**Computed density of states near the Fermi level and maximum shift of a host atom for a set of niobium vacancies**

The table below lists the density of states near the Fermi level and maximum shift of a host atom of 9 niobium vacancies, calculated with PBEsol in VASP 6.6.1.

<table>
<tr><th>crystal</th><th>crystal structure</th><th>defect</th><th>DOS within 0.4 eV of the Fermi level (states/eV per atom)</th><th>max. shift of a host atom (Å)</th></tr>
<tr><td>NbW3Mo3</td><td>R3m</td><td>Nb vacancy, cell of 27 atoms</td><td>0.6</td><td>0.03</td></tr>
<tr><td>NbC</td><td>I4/mmm</td><td>Nb vacancy, −0.8% biaxial strain in the (001) plane, cell of 31 atoms</td><td>0.3</td><td>0.06</td></tr>
<tr><td>Nb2CN</td><td>P-3m1</td><td>Nb vacancy, cell of 35 atoms</td><td>0.4</td><td>0.12</td></tr>
<tr><td>Nb2N</td><td>P-31m</td><td>Nb vacancy, cell of 26 atoms</td><td>0.4</td><td>0.12</td></tr>
<tr><td>ZrTiNbN3</td><td>Imm2</td><td>Nb vacancy, cell of 29 atoms</td><td>0.4</td><td>0.13</td></tr>
<tr><td>Ta2NbN3</td><td>Amm2</td><td>Nb vacancy, cell of 29 atoms</td><td>0.2</td><td>0.14</td></tr>
<tr><td>Nb2CO</td><td>R-3m</td><td>Nb vacancy, cell of 27 atoms</td><td>0.3</td><td>0.17</td></tr>
<tr><td>Nb6AlGa</td><td>Pm-3</td><td>Nb vacancy, cell of 31 atoms</td><td>1.1</td><td>0.20</td></tr>
<tr><td>NbAlCo2</td><td>P4/mmm</td><td>Nb vacancy, cell of 31 atoms</td><td>0.7</td><td>0.33</td></tr>
</table>

Among the crystals considered, the Nb vacancy in NbAlCo2 has the largest maximum shift of a host atom (0.33 Å) and the Nb vacancy in NbW3Mo3 the smallest (0.03 Å). No clear relation between the density of states near the Fermi level and the maximum shift of a host atom is apparent in these data.